## Data set: formation energy and effective hole mass of crystals of space group P3m1

Here we report the formation energy and effective hole mass for 11 crystals of space group P3m1, all calculated with PBEsol using Quantum ESPRESSO 7.5.

| crystal | formation energy (eV/atom) | hole mass (mₑ) |
|---|---|---|
| Mg3Cd3SeS5 | -0.992 | 0.52 |
| Al3Ga3AsP5 | -0.464 | 0.33 |
| Al2GaP3 | -0.520 | 0.28 |
| In2BN3 | 0.112 | 0.15 |
| ScAl2Ga3As6 | -0.408 | 0.26 |
| Al5BN6 | -1.309 | 0.84 |
| Li3Ag3I5Br | -0.856 | 0.70 |
| MgCdS2 | -1.025 | 0.50 |
| MgZnCdTe3 | -0.507 | 0.22 |
| AlGaIn2N4 | -0.455 | 0.26 |
| ZnSiN2 | -0.607 | 0.64 |

The formation energy and the effective hole mass tend to move in opposite directions: a higher formation energy usually comes with a smaller effective hole mass. Li3Ag3I5Br and MgCdS2 run against this tendency: Li3Ag3I5Br has the higher formation energy (-0.856 eV/atom against -1.025 eV/atom), yet its effective hole mass is larger (0.70 mₑ against 0.50 mₑ). In2BN3 has the highest formation energy in the table, at 0.112 eV/atom, and Al5BN6 has the lowest, at -1.309 eV/atom.